## Calculated distance to the site's neighbours and change in volume per atom of point defects in crystals that contain ruthenium

Here we present distance to the site's neighbours and change in volume per atom for 12 point defects in crystals that contain ruthenium, all calculated with MACE-MPA-0 in MACE 0.3.16.

```
crystal     crystal structure                      defect  mean distance to neighbours (Å)  change in volume (%)
TiRu                CsCl type                      25% Mn                             2.65                 -1.89
Al6CoRhRu4               P4mm                    8.33% Ga                             2.75                  0.28
AgIrRu2                  Pmmm                    12.5% Pd                             2.79                  0.84
TiNbAl2Ru4               R-3m  Ge-doped, cell of 32 atoms                             2.65                 -0.22
Al4RuMo                  Cmmm  Si-doped, cell of 36 atoms                             2.82                 -0.66
RuSi                    P2_13                      25% Ir                             2.71                  0.06
AlRu                CsCl type                    6.25% Gd                             2.84                  3.20
Al8CoCuRu2             P4/mmm  Pd-doped, cell of 48 atoms                             2.56                  0.16
Ti2Al3Ru                I-4m2                    8.33% Ge                             2.87                 -0.22
Ru4SiGe3                   R3  Bi-doped, cell of 32 atoms                             2.64                  2.70
Co2Ni2Ru                 R-3m                    12.5% Mn                             2.58                  0.94
Ta4Ru3W                I4/mmm  Zr-doped, cell of 32 atoms                             2.79                  0.63
```

We find no clear connection between the distance to the site's neighbours and the change in volume per atom in this set.